Change in volume per atom and distance to the site's neighbours across point defects in crystals that contain zinc

The table below covers 12 point defects in crystals that contain zinc and gives the change in volume per atom and distance to the site's neighbours of each. PBEsol calculations in the unnamed code supply every value.

```
crystal     crystal structure                      defect  change in volume (%)  mean distance to neighbours (Å)
ZnS                       R3m                        5% C                 -2.22                           2.0065
ZnCdTeSe                   Cm  Cu-doped, cell of 24 atoms                 -1.56                           2.5028
Zn2Cd5Se6S                R3m                    6.67% Li                 -1.24                           2.4825
Zn4SeS3                   R3m  Cu-doped, cell of 32 atoms                 -0.85                           2.2828
ZnCdO2                 Pmn2_1  Fe-doped, cell of 32 atoms                  0.43                           1.9039
Mg3Zn2CdO6               P3m1                     16.7% N                  0.82                           2.1669
ZrZn2             cubic Laves  Ag-doped, cell of 24 atoms                  1.04                           2.6066
Zn6Ni5Au                 Pmmm  Al-doped, cell of 24 atoms                  1.95                           2.5995
ZnCdSi2P4                 I-4  Sb-doped, cell of 40 atoms                  1.96                           2.6680
Mg2ZnO3                 P-3m1  Cd-doped, cell of 36 atoms                  2.14                           2.2134
ZnAg2SiO4                  Pc  Cl-doped, cell of 32 atoms                  4.39                           2.2067
Mg2ZnCdO4              P4/mmm  Cl-doped, cell of 32 atoms                  5.78                           2.4407
```

The change in volume per atom ranges from -2.22 % for ZnS with 5% C to 5.78 % for Cl-doped Mg2ZnCdO4. Across these crystals, the change in volume per atom and the distance to the site's neighbours do not relate in any obvious pattern. The mean change in volume per atom is -1.44 % among the 3 crystals that contain sulfur and 1.88 % among the others.